## Mean nearest-neighbour distance and density of crystals of space group Cm: calculated values

The table lists the calculated mean nearest-neighbour distance and density of 9 crystals of space group Cm, obtained at the PBE level with CP2K. No calculation was needed for the mean atomic mass, which followed from each formula.

```json
[
  {"crystal": "TaNb2C3", "mean nearest-neighbour distance (Å)": 2.258, "density (g/cm³)": 9.6, "mean atomic mass (u)": 67.13},
  {"crystal": "VW2Si3Ge3", "mean nearest-neighbour distance (Å)": 2.616, "density (g/cm³)": 9.2, "mean atomic mass (u)": 80.09},
  {"crystal": "TaNb3P4", "mean nearest-neighbour distance (Å)": 2.544, "density (g/cm³)": 7.5, "mean atomic mass (u)": 72.95},
  {"crystal": "Al5CoPt", "mean nearest-neighbour distance (Å)": 2.549, "density (g/cm³)": 6.4, "mean atomic mass (u)": 55.56},
  {"crystal": "Ga3In3Sb5P", "mean nearest-neighbour distance (Å)": 2.649, "density (g/cm³)": 5.2, "mean atomic mass (u)": 99.45},
  {"crystal": "Ag2As2TeSe2S3", "mean nearest-neighbour distance (Å)": 2.438, "density (g/cm³)": 4.3, "mean atomic mass (u)": 74.73},
  {"crystal": "Si7Ge8C", "mean nearest-neighbour distance (Å)": 2.303, "density (g/cm³)": 4.0, "mean atomic mass (u)": 49.35},
  {"crystal": "Si7GeSn2C2", "mean nearest-neighbour distance (Å)": 2.149, "density (g/cm³)": 3.8, "mean atomic mass (u)": 44.22},
  {"crystal": "Al8As7P", "mean nearest-neighbour distance (Å)": 2.459, "density (g/cm³)": 3.4, "mean atomic mass (u)": 48.21}
]
```

The mean nearest-neighbour distance and the mean atomic mass tended to go up together in this table. One exception was Al5CoPt compared with Ag2As2TeSe2S3. Its mean nearest-neighbour distance was larger, at 2.549 Å versus 2.438 Å, but its mean atomic mass, at 55.56 u, was lower than the 74.73 u of Ag2As2TeSe2S3.